For 8 films with (001) faces, the minimum direct gap, electron affinity and ionisation energy were calculated with WC using SIESTA 5.4.2. The results are collected in the following table.

```
crystal        crystal structure                    film  minimum direct gap (eV)  electron affinity (eV)  ionisation energy (eV)
CO2(001)                P4_12_12                   9.9 Å                    5.395                     3.6                    8.83
PbS(001)               rock salt                   9.0 Å                    0.932                     3.5                    4.47
PbTe(001)              rock salt                  16.1 Å                    0.847                     3.8                    4.66
SnO2(001)                 rutile                   8.0 Å                    0.280                     6.1                    6.38
LaNbO4(001)               I4_1/a                   5.7 Å                    4.006                     2.6                    6.62
Sr2PbSe3(001)                  –  9 Å, Sr at the surface                    1.291                     2.8                    4.05
Si(001)                  diamond         8.2 Å, H-capped                    1.408                     3.7                    5.14
CdSb(001)                   Pbca                   8.5 Å                    0.828                     3.8                    4.44
```

The largest electron affinity in the table belongs to SnO2(001), at 6.1 eV. The smallest belongs to LaNbO4(001), at 2.6 eV. There is a general tendency for the electron affinity to be smaller in crystals whose minimum direct gap is larger. The tendency does not hold for CO2(001) and Sr2PbSe3(001). Although the minimum direct gap of CO2(001) is larger (5.395 eV, compared with 1.291 eV), its electron affinity of 3.6 eV is larger than the 2.8 eV of Sr2PbSe3(001). The comparison of Si(001) with PbS(001) gives one more exception. Si(001) has the larger minimum direct gap (1.408 eV, against 0.932 eV for PbS(001)), while its electron affinity of 3.7 eV is nonetheless larger than the 3.5 eV found for PbS(001).